Worked example: change in volume per atom, maximum gap near the Fermi level and distance to the site's neighbours for point defects in crystals that contain indium

This exercise uses calculated data for 9 point defects in crystals that contain indium. The table gives change in volume per atom, maximum gap near the Fermi level and distance to the site's neighbours, obtained with PBE in VASP 6.6.1.

```
crystal     crystal structure                      defect  change in volume (%)  max. gap near the Fermi level (eV)  mean distance to neighbours (Å)
Y3Sc2In3N8                 Pm  Zr-doped, cell of 32 atoms                   0.8                               1.085                           2.1347
Al3Ga2InN6                 Cm                    11.1% Ge                   1.4                               1.780                           1.9270
Al3InN4                 P-43m  Sn-doped, cell of 32 atoms                   1.0                               2.111                           2.1051
Al5In2P7                  R3m  Si-doped, cell of 42 atoms                  -0.5                               0.979                           2.3444
InAlN2                     Cm                    16.7% Si                  -0.2                               0.895                           1.8169
InTlTe2                I4/mcm  Pb-doped, cell of 32 atoms                  -1.8                               0.288                           3.6074
AlIn2AsP2                P3m1  Si-doped, cell of 24 atoms                   0.6                               0.507                           2.5047
LiInTl2F6               Fm-3m  Sn-doped, cell of 40 atoms                   1.0                               2.456                           2.1815
In2O3                    R-3c  Ce-doped, cell of 30 atoms                   2.6                               1.177                           2.3325
```

The maximum gap near the Fermi level ranges from 0.288 eV for Pb-doped InTlTe2 to 2.456 eV for Sn-doped LiInTl2F6. So Sn-doped LiInTl2F6 has the largest value, and Pb-doped InTlTe2 has the smallest. Compare any two crystals in the table. In most cases, the one with the larger maximum gap near the Fermi level also has the larger change in volume per atom. An exception to the trend: Sn-doped LiInTl2F6 has a larger maximum gap near the Fermi level than Ce-doped In2O3 (2.456 eV against 1.177 eV), but a smaller change in volume per atom (1.0 % against 2.6 %).